### Calculated density of states near the Fermi level and distance to the site's neighbours for point defects in crystals that contain rhenium

The table summarizes the density of states near the Fermi level and distance to the site's neighbours computed for 10 point defects in crystals that contain rhenium, using the PBEsol method as implemented in the unnamed code.

```
crystal,crystal structure,defect,DOS within 0.4 eV of the Fermi level (states/eV per atom),mean distance to neighbours (Å)
Re3MoO12,P4/mmm,"F-doped, cell of 32 atoms",0.2,1.976
ReO3,P6_322,"V-doped, +1.5% biaxial strain in the (0001) plane, cell of 24 atoms",0.3,1.888
ThReB4,Cmmm,"Fe-doped, cell of 24 atoms",0.3,2.395
Sr2VReO6,Fm-3m,16.7% N,0.3,1.853
TiReSi,P-62m,"Mo-doped, cell of 27 atoms",0.3,2.475
Nb3ReSe8,–,"W-doped, sheet, cell of 36 atoms",0.4,2.545
ReMoTe2S2,Imm2,6.25% Sb,0.4,2.662
Re3SnTe4S4,R3m,"Bi-doped, cell of 48 atoms",0.4,2.887
ReW6,C2/m,4.17% V,0.6,2.692
Fe3Re,P6_3/mmc,16.7% Cd,1.2,2.576
```

Among the crystals listed, Bi-doped Re3SnTe4S4 exhibits the largest distance to the site's neighbours, at 2.887 Å, while Sr2VReO6 with 16.7% N exhibits the smallest, at 1.853 Å. In most cases, the density of states near the Fermi level is higher where the distance to the site's neighbours is larger.

This tendency is not followed by Bi-doped Re3SnTe4S4 and Fe3Re with 16.7% Cd. Although the distance to the site's neighbours of Bi-doped Re3SnTe4S4 is larger (2.887 Å against 2.576 Å), its density of states near the Fermi level of 0.4 states/eV per atom is lower than the 1.2 states/eV per atom of Fe3Re with 16.7% Cd. A similar exception is presented by F-doped Re3MoO12 and Sr2VReO6 with 16.7% N. For F-doped Re3MoO12, a larger distance to the site's neighbours was calculated (1.976 Å, compared with 1.853 Å for Sr2VReO6 with 16.7% N), but the density of states near the Fermi level obtained for F-doped Re3MoO12 (0.2 states/eV per atom) is lower than that of Sr2VReO6 with 16.7% N, which amounts to 0.3 states/eV per atom. Similar distances to the site's neighbours are obtained for W-doped Nb3ReSe8 and Fe3Re with 16.7% Cd (2.545 Å against 2.576 Å), whereas their densities of states near the Fermi level are clearly distinct (0.4 states/eV per atom against 1.2 states/eV per atom).